We consider 10 crystals of space group C2/m. Their densities of states near the Fermi level were computed in VASP at the PBEsol level and are listed below. The crystal structures had been relaxed beforehand with PBE. The column for mean atomic mass is taken from the formula alone, not from the calculations.

| crystal | DOS within 0.2 eV of the Fermi level (states/eV per atom) | mean atomic mass (u) |
|---|---|---|
| NbW2Si6 | 0.278 | 70 |
| Cu5Pd | 0.309 | 71 |
| Ta3WC4 | 0.326 | 97 |
| CrGa8W | 0.375 | 79 |
| GaInSb2 | 0.419 | 107 |
| BaCu2As2 | 0.446 | 83 |
| Bi3Sb4Br3 | 0.549 | 135 |
| GaInP2 | 0.568 | 62 |
| GaInAs2 | 0.606 | 84 |
| CoRu | 1.299 | 80 |

The density of states near the Fermi level reaches its maximum for CoRu and its minimum for NbW2Si6. The two values are 1.299 states/eV per atom and 0.278 states/eV per atom. For these crystals, the density of states near the Fermi level and the mean atomic mass appear to be unrelated.

On average, the density of states near the Fermi level is 0.326 states/eV per atom for the 3 crystals that contain tungsten, and 0.599 states/eV per atom for the rest. In the series GaInP2 0.568 states/eV per atom, GaInAs2 0.606 states/eV per atom, GaInSb2 0.419 states/eV per atom, one element is replaced by the next one down its group. The density of states near the Fermi level neither rises nor falls all the way.